### Calculated volume per atom and minimum optical phonon frequency of crystals that contain rhodium

Calculations with MACE at the MACE-MPA-0 level have now been completed for 14 crystals that contain rhodium, and the table gives their volume per atom and minimum optical phonon frequency.

| crystal | structure | volume per atom (Å³) | min. optical phonon at Γ (cm⁻¹) |
|---|---|---|---|
| Fe3Co2Rh | Pmma | 12.4 | 123.49 |
| Al2Rh | antifluorite | 16.8 | 227.91 |
| PdRh2 | Immm | 14.5 | 124.04 |
| FeNi2Rh | Heusler | 12.4 | 147.31 |
| CoPt2Rh | C2/m | 14.4 | 96.80 |
| Li2ScRhO4 | P-3m1 | 12.6 | −110.98 |
| CaRhSO2 | P4/mmm | 15.7 | −286.68 |
| TiNbRh4 | F-43m | 15.5 | −71.42 |
| Ba3RhSbO7 | I4mm | 15.8 | 62.23 |
| RhMo7 | Amm2 | 15.7 | −95.79 |
| Sr4RhSbO8 | C2/m | 14.8 | 73.93 |
| Al3CoRh | P3m1 | 14.7 | 168.07 |
| HfRh3Ir3As4 | Amm2 | 15.9 | 26.01 |
| CuAgRhRu | F-43m | 14.7 | 104.81 |

Across these crystals, minimum optical phonon frequency does not follow volume per atom in any obvious way. With almost equal volumes per atom, 15.7 Å³ for CaRhSO2 and 15.8 Å³ for Ba3RhSbO7, the two still differ in minimum optical phonon frequency: −286.68 cm⁻¹ against 62.23 cm⁻¹. In the phonon table, negative frequencies stand for imaginary ones. Where they appear, the structure is not stable in this form.